We compute the density and mean nearest-neighbour distance of 8 crystals that contain tin with rev-vdW-DF2, using VASP, and collect the results in the table.

| crystal | structure | density (g/cm³) | mean nearest-neighbour distance (Å) |
|---|---|---|---|
| Cu2Ag5Sn5 | P3m1 | 8.5 | 2.87 |
| BaSnO2 | P4mm | 6.5 | 2.35 |
| SnSe | rock salt | 6.0 | 3.01 |
| VGeSnC | R3m | 5.9 | 2.19 |
| Zn3Sn5O8 | P4mm | 5.5 | 2.15 |
| HfSnS4 | P3m1 | 5.2 | 2.57 |
| Cu2SiSnO4 | Cm | 4.6 | 1.90 |
| Si5Ge3Sn2C4 | R3m | 4.6 | 2.11 |

- At 3.01 Å, the mean nearest-neighbour distance of SnSe exceeds that of every other crystal here, and at 1.90 Å, the mean nearest-neighbour distance of Cu2SiSnO4 falls below all the rest.
- A larger mean nearest-neighbour distance tends to go with a higher density in this set.
- One exception involves HfSnS4 and VGeSnC. The mean nearest-neighbour distance of HfSnS4 is larger (2.57 Å against 2.19 Å), but its density is lower (5.2 g/cm³ against 5.9 g/cm³).